The following table holds calculated values. It gives the Poisson's ratio and volume per atom for 6 crystals of three elements. The calculations used SevenNet-l3i5 in SevenNet 0.13.0. The formula of each crystal gives its mean atomic mass. No calculation is involved in that value.

| crystal | structure | Poisson's ratio | volume per atom (Å³) | mean atomic mass (u) |
|---|---|---|---|---|
| Pt4Si3Ge5 | P-43m | 0.461 | 17.3 | 102.31 |
| TaNbP2 | Cm | 0.292 | 16.0 | 83.95 |
| Ta2Al3Ni | P6_3/mmc | 0.288 | 14.8 | 83.59 |
| Ga4CO4 | Cmc2_1 | 0.314 | 14.2 | 39.43 |
| ZrTiO2 | P-6 | 0.317 | 11.5 | 42.77 |
| WSiC2 | P6_3mc | 0.370 | 11.5 | 58.99 |

The highest Poisson's ratio belongs to Pt4Si3Ge5. The lowest Poisson's ratio belongs to Ta2Al3Ni. No clear link between the Poisson's ratio and the mean atomic mass appears in this table.